Using GPAW, the mean nearest-neighbour distance, density of states near the Fermi level and work function of the 9 films that contain arsenic collected in this table were computed with PBEsol.

```
crystal           crystal structure                     film  mean nearest-neighbour distance (Å)  DOS within 0.2 eV of the Fermi level (states/eV per atom)  work function (eV)
In3SbAs2(100)                     –   8 Å, As at the surface                               2.9269                                                       0.50                4.34
Mo2AsP(100)                  Pmn2_1                    4.9 Å                               2.4176                                                       0.60                4.62
W2MoSi5As(100)                    –  12 Å, As at the surface                               2.5188                                                       0.42                4.55
SrPd2As2(100)                I4/mmm                    6.5 Å                               2.6093                                                       0.46                3.91
RuAs(001)                      Pnma                    9.5 Å                               2.4440                                                       0.67                4.92
NbAsP(100)                     C2/m                   15.8 Å                               2.4576                                                       0.31                3.75
CaPd2As2(100)                I4/mmm                    4.3 Å                               2.5119                                                       0.38                4.17
Al5Sb2As3(11-20)                  –   9 Å, Sb at the surface                               2.5915                                                       0.27                4.91
RbZrFeAs2(100)                I-4m2                    8.4 Å                               2.6597                                                       0.61                3.49
```

Here the work function and the density of states near the Fermi level appear to be largely unrelated.